The table below covers 8 crystals of space group Fmm2. Its columns give the formation energy and volume per atom. None of these values was measured. They come from PBE calculations in VASP 6.6.1. No calculation is behind the mean atomic mass. You can read it off the formula.

| crystal | mean atomic mass (u) | formation energy (eV/atom) | volume per atom (Å³) |
|---|---|---|---|
| Ba2Ir2N3F3 | 76 | −1.29 | 19.9 |
| Cs2SnI3Br2Cl | 107 | −1.23 | 43.9 |
| K2WBr3Cl3 | 68 | −1.21 | 30.4 |
| Zn4Cd4TeSeS6 | 69 | −0.64 | 24.5 |
| Nd10CrSi3Ge2 | 108 | −0.46 | 27.0 |
| Ti4Fe4Ge5Sn2 | 68 | −0.29 | 15.5 |
| FeNi3B2 | 42 | −0.25 | 8.9 |
| FePt3B2 | 110 | 0.00 | 11.8 |

The highest formation energy belongs to FePt3B2 (0.00 eV/atom). The lowest formation energy belongs to Ba2Ir2N3F3 (−1.29 eV/atom). The volume per atom and the formation energy mostly move in opposite directions here. Where the volume per atom is larger, the formation energy is usually lower. Compare K2WBr3Cl3 with Ba2Ir2N3F3. The volume per atom is 30.4 Å³ for K2WBr3Cl3 and 19.9 Å³ for Ba2Ir2N3F3. By the tendency, you would expect the opposite of what we find: the formation energy of K2WBr3Cl3 is higher, −1.21 eV/atom against −1.29 eV/atom.

A calculated crystal is not always a real one. Calculations of this kind do not show whether all of these can be made, and some exist only on paper.